### Calculated net spin moment per atom and mean nearest-neighbour distance of films with (110) faces

Below you will find 15 films with (110) faces. Their net spin moment per atom and mean nearest-neighbour distance were computed with PBEsol in Quantum ESPRESSO.

| crystal | crystal structure | film | net moment per atom (μB) | mean nearest-neighbour distance (Å) |
|---|---|---|---|---|
| TiAu2(110) | I4/mmm | 9.7 Å | 0.0 | 2.7448 |
| MnPd(110) | CsCl type | 8.7 Å | 2.2 | 2.6183 |
| Ta2Fe(110) | – | 14 Å, Fe at the surface | 0.7 | 2.5877 |
| FeRh(110) | CsCl type | 6.3 Å | 2.1 | 2.5319 |
| CoCuAg2(110) | P4mm | 5.8 Å | 0.4 | 2.5058 |
| Mn2ZnNi(110) | P4/mmm | 6.1 Å | 2.0 | 2.4625 |
| Ni2Pt(110) | – | 7 Å, Pt at the surface | 0.6 | 2.4472 |
| Fe2CoNi(110) | – | 8 Å, Ni at the surface | 2.1 | 2.3974 |
| FeCo(110) | CsCl type | 6.0 Å | 2.2 | 2.3895 |
| Fe5Co2(110) | C2/m | 7.7 Å | 2.4 | 2.3656 |
| CoNi(110) | P4/mmm | 3.4 Å | 1.3 | 2.3267 |
| CoSi2(110) | P4/mmm | 9.5 Å | 0.0 | 2.2680 |
| CrN(110) | rock salt | 4.3 Å | 1.0 | 1.9820 |
| FeB(110) | I4_1/amd | 5.1 Å | 0.8 | 1.9178 |
| LiVF4(110) | I4_1/a | 3.4 Å | 0.3 | 1.8605 |

The mean nearest-neighbour distance of FeRh(110) (2.5319 Å) is very close to that of CoCuAg2(110) (2.5058 Å). Their net spin moment per atom, 2.1 μB and 0.4 μB, is clearly different. In this table there is no clear relation between mean nearest-neighbour distance and net spin moment per atom.